Unnamed-code calculations at the PBEsol level supplied the volume per atom, formation energy, density and band gap of the 15 crystals that contain tellurium collected here.

| crystal | volume per atom (Å³) | formation energy (eV/atom) | density (g/cm³) | band gap (eV) |
|---|---|---|---|---|
| MgGaInTe4 (I-4) | 32.66 | −0.44 | 5.224 | 1.2 |
| Cd3Te2Se (P3m1) | 32.08 | −0.43 | 5.792 | 0.2 |
| Hg3Te2S (P3m1) | 31.34 | −0.13 | 7.850 | 0.0 |
| MgAg2GeTe4 (I-42m) | 31.12 | −0.21 | 5.489 | 0.0 |
| MgCd3Te2Se2 (P3m1) | 30.85 | −0.57 | 5.213 | 0.5 |
| InGeSbTe4 (I-4m2) | 30.08 | −0.06 | 6.463 | 0.0 |
| W2Te3O3 (Cmm2) | 29.43 | −0.78 | 5.631 | 0.0 |
| In2Ag2TeSe3 (C2) | 28.63 | −0.33 | 5.871 | 0.0 |
| GeSnTe2 (R3m) | 28.56 | −0.19 | 6.491 | 0.3 |
| TiCu2HgTe4 (I-42m) | 28.04 | −0.19 | 6.559 | 0.0 |
| Zn4Cd8Te4Se5S3 (P1) | 27.05 | −0.52 | 5.532 | 0.6 |
| CuPbTe2 (P4/mmm) | 26.94 | 0.10 | 8.106 | 0.0 |
| Hg6TeS5 (C2) | 26.71 | −0.18 | 7.727 | 0.0 |
| Co2NiTe4 (spinel) | 20.26 | −0.25 | 8.043 | 0.0 |
| Ni2TeSe (P-4m2) | 19.95 | −0.12 | 6.742 | 0.0 |

Of all the crystals listed, CuPbTe2 has the highest density (8.106 g/cm³) and MgCd3Te2Se2 the lowest density (5.213 g/cm³). In most rows, density and formation energy move together: a higher density usually comes with a higher formation energy. The rule does not hold for every pair. Co2NiTe4 has a higher density than InGeSbTe4 (8.043 g/cm³ against 6.463 g/cm³), yet a lower formation energy (−0.25 eV/atom against −0.06 eV/atom).